This section collects the volume per atom and formation energy of 6 crystals of space group Imm2 that contain molybdenum. Every value was obtained from PBE calculations carried out in Quantum ESPRESSO 7.5.

| crystal | volume per atom (Å³) | formation energy (eV/atom) |
|---|---|---|
| NbW2Mo | 16.4 | −0.0649 |
| TiNbMo2 | 16.4 | −0.1253 |
| HfMoP2 | 16.2 | −0.9384 |
| Ti3MoN2 | 12.6 | −1.0817 |
| WMo3N2 | 12.2 | −0.2508 |
| HfTiMoN3 | 10.6 | −1.2224 |

Sorting the crystals by volume per atom reveals a general tendency for the formation energy to be higher where the volume per atom is larger. A counterexample is provided by HfMoP2, whose volume per atom of 16.2 Å³ is larger than the 12.2 Å³ of WMo3N2, while its formation energy of −0.9384 eV/atom is lower than that of WMo3N2, which is −0.2508 eV/atom. For the 3 crystals that contain nitrogen, the volume per atom averages 11.8 Å³. The remaining entries average 16.3 Å³. Although the volume per atom of TiNbMo2 (16.4 Å³) is close to that of HfMoP2 (16.2 Å³), the formation energy is −0.1253 eV/atom for the one and −0.9384 eV/atom for the other.